## Minimum direct gap, mean nearest-neighbour distance and ionisation energy across films that contain oxygen

The minimum direct gap, mean nearest-neighbour distance and ionisation energy shown below for 9 films that contain oxygen were calculated with r2SCAN, with every run done in the unnamed code.

```
crystal,crystal structure,film,minimum direct gap (eV),mean nearest-neighbour distance (Å),ionisation energy (eV)
SiO2(100),rutile,6.4 Å,5.6,1.72,9.1
AlBiO3(11-20),R3c,5.4 Å,3.0,1.87,5.3
KAgSiO3(001),C2/c,7.5 Å,2.8,1.88,5.4
ThTi2O6(010),C2/m,7.6 Å,3.6,1.89,6.7
MgTiO3(0001),R-3,13.9 Å,4.0,1.89,6.0
In2MoO6(001),P4_2/mnm,9.6 Å,1.9,1.96,5.1
LaAlO3(11-20),R-3c,8.0 Å,4.4,1.96,6.4
YNbO4(100),P2_1,15.3 Å,3.2,2.00,7.1
ZrO2(100),P4_2/nmc,5.4 Å,3.1,2.06,5.0
```

ZrO2(100) and SiO2(100) mark the lower and upper limits of the ionisation energy, with 5.0 eV and 9.1 eV respectively. On the whole, the larger the minimum direct gap, the higher the ionisation energy. The rule does not hold for every pair. Although MgTiO3(0001) has the larger minimum direct gap (4.0 eV, compared with 3.2 eV for YNbO4(100)), its ionisation energy of 6.0 eV is lower than the 7.1 eV of YNbO4(100).